The table below lists the band gap and mean nearest-neighbour distance of 12 films with (100) faces. All values were calculated with PBEsol+D3(BJ) in SIESTA 5.4.2.

| crystal | crystal structure | film | band gap (eV) | mean nearest-neighbour distance (Å) |
|---|---|---|---|---|
| SbO2(100) | C2/c | 8.7 Å | 0.0 | 2.0330 |
| ZnHgF4(100) | Cmmm | 3.5 Å | 0.9 | 2.1076 |
| La3Ga3Se2O7(100) | – | 8 Å, Se at the surface | 0.9 | 2.1086 |
| ZnCdO2(100) | Pmn2_1 | 5.1 Å | 1.0 | 1.9897 |
| AlIn2Sb3(100) | I-4m2 | 4.6 Å | 1.1 | 2.7246 |
| In2PBr(100) | Pmn2_1 | 4.1 Å | 1.2 | 2.6409 |
| ZnO(100) | P4_2/mnm | 8.3 Å | 1.4 | 1.8935 |
| La3Ga3S2O7(100) | – | 8 Å, S at the surface | 1.6 | 2.0899 |
| Cd2TeSe(100) | Pmn2_1 | 6.7 Å | 1.9 | 2.6561 |
| Zn3SeS2(100) | Imm2 | 9.6 Å | 2.5 | 2.3136 |
| LaGaO3(100) | – | 8 Å, O at the surface | 2.5 | 2.0297 |
| Si3GeO8(100) | Cmmm | 9.1 Å | 2.7 | 1.7526 |

Of the crystals listed, AlIn2Sb3(100) has the largest mean nearest-neighbour distance, at 2.7246 Å, and Si3GeO8(100) has the smallest mean nearest-neighbour distance, at 1.7526 Å. The mean nearest-neighbour distance does not follow the band gap in any clear way across the crystals listed.